Volume per atom and formation energy in a set of crystals of space group Pc

The table lists the volume per atom and formation energy of 18 crystals of space group Pc, calculated with PET-OMat-S in UPET 0.3.1.

```
crystal	volume per atom (Å³)	formation energy (eV/atom)
CoNi2Cu4Ir	11.9	0.0454
GaIn2SbAsP	28.7	-0.1519
Al3Ga3Sb4As2	28.0	-0.2022
AlGaCu2Te4	28.1	-0.3146
Fe3CoB4	7.9	-0.3581
La2ZnCu2Sn	23.2	-0.3896
Nb4SbAsN2	16.0	-0.5164
ZnCd3Se4	28.2	-0.6376
Li2AlGaTe4	30.7	-0.6831
La2ZnPd2Sn	24.0	-0.7507
TaNbAsP	16.9	-0.7527
CsRbI8	52.2	-0.8246
Mg2SiGeN4	11.5	-0.9283
CsRbBr8	41.5	-0.9599
MgZnSi2N4	10.7	-1.0403
CsRbCl8	35.2	-1.0673
Ti3MoN2	12.5	-1.1119
ZrHfS4	20.1	-1.4459
```

In this table, the volume per atom and the formation energy show no clear relation. The volume per atom increases at every step in the series CsRbCl8 35.2 Å³, CsRbBr8 41.5 Å³, CsRbI8 52.2 Å³, where one element is replaced by the next one down its group. The volume per atom ranges from 7.9 Å³ for Fe3CoB4 to 52.2 Å³ for CsRbI8. The results say nothing about whether each crystal can be made. Some of them have been described only on paper.